# Calculated mean nearest-neighbour distance and Poisson's ratio for crystals of space group P-4m2

The table below lists the mean nearest-neighbour distance and Poisson's ratio of 13 crystals of space group P-4m2. I calculated all values with r2SCAN in the unnamed plane-wave code.

| crystal | mean nearest-neighbour distance (Å) | Poisson's ratio |
|---|---|---|
| NiCuO2 | 1.89 | 0.4130 |
| Cu2BrCl | 2.35 | 0.4063 |
| InAgSe2 | 2.62 | 0.3778 |
| AgInTe2 | 2.80 | 0.3505 |
| HgCdTe2 | 2.84 | 0.3455 |
| MgCdTe2 | 2.81 | 0.3413 |
| GaInN2 | 2.02 | 0.2972 |
| In2SbP | 2.66 | 0.2855 |
| AlInAs2 | 2.51 | 0.2715 |
| GaInP2 | 2.43 | 0.2615 |
| ZnSiP2 | 2.29 | 0.2422 |
| Ga2SbP | 2.47 | 0.2332 |
| Ge3C | 2.17 | 0.2036 |

The Poisson's ratio tells me little about the mean nearest-neighbour distance here. The two do not seem to be related in any clear way. Nearly equal Poisson's ratios need not mean similar mean nearest-neighbour distances. NiCuO2 has 0.4130 and 1.89 Å, Cu2BrCl has 0.4063 and 2.35 Å.

The 4 crystals that contain phosphorus average 0.2556 in Poisson's ratio. The remaining ones average 0.3341. Of all the crystals in the table, NiCuO2 has the highest Poisson's ratio, 0.4130. The lowest Poisson's ratio, 0.2036, belongs to Ge3C.